The table lists the band gap and volume per atom of 7 crystals of space group R-3c. All values were calculated with PBE in CP2K 2026.2.

```json
[
  {"crystal": "YAlSe3", "band gap (eV)": 0.69, "volume per atom (Å³)": 23.2},
  {"crystal": "YAlS3", "band gap (eV)": 1.42, "volume per atom (Å³)": 19.7},
  {"crystal": "InF3", "band gap (eV)": 3.79, "volume per atom (Å³)": 16.3},
  {"crystal": "Al5Mo", "band gap (eV)": 0.00, "volume per atom (Å³)": 15.5},
  {"crystal": "Sr3MgPtO6", "band gap (eV)": 2.63, "volume per atom (Å³)": 14.2},
  {"crystal": "LaScO3", "band gap (eV)": 4.02, "volume per atom (Å³)": 13.6},
  {"crystal": "YAlO3", "band gap (eV)": 5.07, "volume per atom (Å³)": 10.4}
]
```

Most crystals with a larger band gap have a smaller volume per atom. The rule is not strict. Compare YAlS3 with Al5Mo. The band gap is larger for YAlS3 (1.42 eV) than for Al5Mo (0.00 eV). Still, the volume per atom of YAlS3 is larger, at 19.7 Å³ against 15.5 Å³. The band gap ranges from 0.00 eV for Al5Mo to 5.07 eV for YAlO3. The mean band gap is 3.91 eV for the 3 crystals that contain oxygen. It is 1.48 eV for the remaining crystals. With PBE, volumes tend to be slightly larger than measured, and densities slightly lower.